The table below lists the product of resistivity and mean free path, mean nearest-neighbour distance and density of 11 elemental crystals. All values were calculated with LAK using VASP 6.6.1.

| crystal | structure | resistivity × mean free path (×10⁻¹⁶ Ω m²) | mean nearest-neighbour distance (Å) | density (g/cm³) |
|---|---|---|---|---|
| Li | fcc | 9.59 | 3.094 | 0.6 |
| K | bcc | 22.21 | 4.569 | 0.9 |
| Al | fcc | 5.47 | 2.818 | 2.8 |
| Si | I4_1/amd | 6.64 | 2.463 | 3.1 |
| Sn | I4_1/amd | 9.13 | 3.125 | 6.6 |
| Cr | bcc | 6.95 | 2.479 | 7.4 |
| Mo | bcc | 6.88 | 2.768 | 9.8 |
| Ru | fcc | 3.60 | 2.714 | 11.9 |
| Ru | hcp | 4.75 | 2.677 | 11.9 |
| Re | fcc | 4.95 | 2.770 | 20.6 |
| Ir | hcp | 3.94 | 2.741 | 21.7 |

As a rule, though not without exceptions, the crystals with the higher densities are those with the smaller products of resistivity and mean free path. Comparison of Cr with Al shows a departure from this pattern. The density of Cr is higher (7.4 g/cm³ compared with 2.8 g/cm³), whereas its product of resistivity and mean free path is larger (6.95 ×10⁻¹⁶ Ω m² compared with 5.47 ×10⁻¹⁶ Ω m²). Among the crystals listed, K has the largest product of resistivity and mean free path, at 22.21 ×10⁻¹⁶ Ω m², whereas the smallest product of resistivity and mean free path, 3.60 ×10⁻¹⁶ Ω m², belongs to Ru (fcc).